The maximum zone-centre phonon frequency without LO shift, density and volume per atom of 8 crystals of space group P4/nmm that contain oxygen were computed with PET-MAD-S 1.6 in UPET. The table collects the results. The mean atomic mass is not a calculated result. It follows from the formula.

| crystal | max. phonon at Γ, no LO shift (cm⁻¹) | density (g/cm³) | volume per atom (Å³) | mean atomic mass (u) |
|---|---|---|---|---|
| HfSiO | 542.05 | 9.5 | 12.912 | 74.2 |
| WO3 | 1022.94 | 6.9 | 13.890 | 58.0 |
| WMoO6 | 1022.74 | 5.5 | 14.084 | 47.0 |
| NaLaMoO5 | 871.90 | 4.4 | 16.001 | 42.2 |
| LaCuSO | 460.91 | 6.2 | 16.752 | 62.6 |
| LiLaSO | 512.56 | 4.6 | 17.644 | 48.5 |
| LaAgSO | 451.13 | 6.5 | 18.731 | 73.7 |
| CsLaMoO5 | 850.36 | 4.9 | 18.948 | 56.0 |

Crystals with a higher mean atomic mass mostly have a higher density as well. LaCuSO and WO3 go against this tendency. The mean atomic mass of LaCuSO is higher (62.6 u against 58.0 u), yet its density is lower (6.2 g/cm³ against 6.9 g/cm³).

Density is the mean atomic mass divided by the volume per atom. For LaCuSO, the volume per atom of 16.752 Å³ is above the 13.890 Å³ of WO3. This more than offsets its heavier atoms, so LaCuSO is the less dense crystal. The highest density in the table is that of HfSiO, 9.5 g/cm³. The lowest is that of NaLaMoO5, 4.4 g/cm³.